The maximum atomic spin moment and maximum gap near the Fermi level reported here for 17 point defects in crystals that contain silicon are calculated values. They were obtained with VASP 6.6.1, using r2SCAN. All calculations were performed on structures previously relaxed with PBE.

| crystal | crystal structure | defect | max. spin moment of an atom (μB) | max. gap near the Fermi level (eV) |
|---|---|---|---|---|
| Hf3Si3N8 | R3 | N vacancy (next to 3 Si), cell of 27 atoms | 0.1 | 1.27 |
| Si3Ge3N8 | P31c | N vacancy (next to 3 Si), cell of 27 atoms | 0.1 | 2.38 |
| Si2N2O | Cmc2_1 | Al-doped, cell of 30 atoms | 0.1 | 5.17 |
| Si5SnC6 | P3m1 | 16.7% N | 0.2 | 0.78 |
| OsSi | P2_13 | Si-on-Os antisite, cell of 32 atoms | 0.2 | 0.21 |
| Si2GeO6 | C2 | 12.5% Al | 0.2 | 4.90 |
| GeSiC2 | R3m | C vacancy (next to 3 Ge and 1 Si), cell of 27 atoms | 0.2 | 1.60 |
| Si2GeN4 | P1 | Sb-doped, cell of 28 atoms | 0.2 | 2.02 |
| ZrHfSi2O8 | I-4m2 | Bi-doped, cell of 36 atoms | 0.3 | 2.75 |
| Si3N4 | I-43d | 6.25% C | 0.4 | 2.37 |
| HfSiGe2Sn4O16 | Fmmm | Sn vacancy (site 1 of 2), cell of 23 atoms | 0.4 | 2.10 |
| HfSi3O8 | P2 | Si vacancy (site 3 of 3), cell of 23 atoms | 0.5 | 4.52 |
| Si3SnO8 | P2/m | 6.25% N | 0.6 | 1.87 |
| Si5P6O25 | R-3 | Si vacancy (site 3 of 3), cell of 35 atoms | 0.7 | 5.31 |
| MgSiO3 | C2/m | Cu-doped, cell of 30 atoms | 0.7 | 2.51 |
| SnSiO4 | C222_1 | Si vacancy, cell of 23 atoms | 0.9 | 1.60 |
| TiSiO4 | Pnc2 | V-doped, cell of 24 atoms | 1.0 | 0.94 |

A systematic dependence of the maximum gap near the Fermi level on the maximum atomic spin moment cannot be identified from these data. When the crystals are divided according to whether they contain oxygen, the mean maximum gap near the Fermi level is 3.17 eV for the 10 that do and 1.52 eV for those that do not.